## Computed density, minimum optical phonon frequency and elastic constant C13 for crystals of space group P3m1

The table lists the density, minimum optical phonon frequency and elastic constant C13 of 7 crystals of space group P3m1, calculated with MACE-MPA-0 in MACE.

```
crystal     density (g/cm³)  min. optical phonon at Γ (cm⁻¹)  C13 (GPa)
Al3CoCu               4.789                              165      75.06
Ti2TaWN4             10.677                               84     181.68
HfTi3Nb2N6            7.888                               74     215.34
Ga2InAsN2             5.922                               67      58.22
LaYIn2O6              6.562                               49      90.27
TiNb4VN6              7.410                               30     251.40
YZr2Ti                5.614                               22      42.52
```

Crystals with a higher density tend to have a higher elastic constant C13. An exception appears when Ti2TaWN4 is compared with TiNb4VN6. With a density of 10.677 g/cm³ against 7.410 g/cm³, Ti2TaWN4 has the higher density, while its elastic constant C13 (181.68 GPa) is lower than that of TiNb4VN6 (251.40 GPa). The 4 crystals that contain nitrogen have a mean elastic constant C13 of 176.66 GPa. The others have a mean elastic constant C13 of 69.28 GPa.